Table of mean nearest-neighbour distance, elastic constant C33 and elastic constant C11 for crystals that contain oxygen

We calculated the mean nearest-neighbour distance, elastic constant C33 and elastic constant C11 of 15 crystals that contain oxygen with SevenNet-0, using SevenNet 0.13.0, and collected the results in the table below.

\begin{tabular}{lrrr}
\hline
crystal & mean nearest-neighbour distance (Å) & C33 (GPa) & C11 (GPa) \\
\hline
SnO2 (P3\_221) & 1.9700 & 49.78 & 25 \\
Y2ScClO4 (P4/mmm) & 2.3307 & 101.05 & 166 \\
CaOsTeO2 (P4/mmm) & 2.3393 & 117.12 & 224 \\
CaOsSeO2 (P4/mmm) & 2.2561 & 123.77 & 247 \\
Na2CaSiO4 (I-42m) & 1.9093 & 154.63 & 138 \\
Mg5HgO6 (P-6m2) & 2.0835 & 166.09 & 159 \\
NbCuWO6 (R3) & 1.9364 & 173.80 & 137 \\
Ga2SeO2 (I4/mmm) & 2.2179 & 178.89 & 190 \\
KLiTa2O6 (R3) & 2.0274 & 201.12 & 100 \\
SrRuO3 (P4/mbm) & 2.1230 & 214.46 & 207 \\
TiTaPb2O6 (P4/mmm) & 2.1529 & 257.86 & 304 \\
Sr2IrSnO6 (P4/mmm) & 2.1852 & 272.18 & 253 \\
TiNbPb2O6 (P4/mmm) & 2.1624 & 284.97 & 256 \\
Zr2SnPbO6 (P4/mmm) & 2.2737 & 294.65 & 293 \\
GaInCuAgO4 (P3m1) & 2.0149 & 344.73 & 163 \\
\hline
\end{tabular}

There is a tendency for a larger mean nearest-neighbour distance to come with a higher elastic constant C11, with some exceptions. For Y2ScClO4 against TiTaPb2O6 it works the other way: the larger mean nearest-neighbour distance belongs to Y2ScClO4 (2.3307 Å against 2.1529 Å), but the elastic constant C11 of Y2ScClO4 is lower (166 GPa against 304 GPa). The highest elastic constant C11 in the table belongs to TiTaPb2O6 (304 GPa), and the lowest to SnO2 (25 GPa).